Band gaps of crystals that contain tellurium from calculation

We calculated the band gaps of 10 crystals that contain tellurium with PBE0 as implemented in PySCF 2.15.1, and the table that follows reports the values obtained. The structures used here were not relaxed in the present calculations but had previously been relaxed with PBEsol. The mean atomic mass listed for each crystal follows from its formula alone and does not come from the calculations.

| crystal | structure | mean atomic mass (u) | band gap (eV) |
|---|---|---|---|
| Ge3SnTe4 | Cmmm | 105.88 | 0.0 |
| Sn2Pb2Te3Se | C2/m | 139.20 | 0.7 |
| CdHg2Te3 | Imm2 | 149.40 | 1.0 |
| Ge2Sn2Te3Se | Cm | 105.56 | 1.0 |
| Pb2TeS | R-3m | 143.51 | 1.5 |
| GaCuTe2 | I-42d | 97.12 | 1.7 |
| Cd4TeSe3 | Pmm2 | 101.77 | 1.8 |
| Zn2TeSe | R3m | 84.33 | 1.9 |
| SnTeO4 | Cmmm | 51.72 | 2.1 |
| MgTe | zinc blende | 75.95 | 3.8 |

The band gap of MgTe, 3.8 eV, is the largest in the set, whereas that of Ge3SnTe4, 0.0 eV, is the smallest. As a rule, though not without exceptions, the crystals with a larger band gap are those with a lower mean atomic mass. One pair that departs from this trend is CdHg2Te3 and Ge3SnTe4. Although the band gap of CdHg2Te3 is larger (1.0 eV compared with 0.0 eV), its mean atomic mass of 149.40 u is higher than the 105.88 u found for Ge3SnTe4. For the 4 crystals that contain tin, the mean band gap is 0.9 eV, and for all other crystals in the table it is 1.9 eV.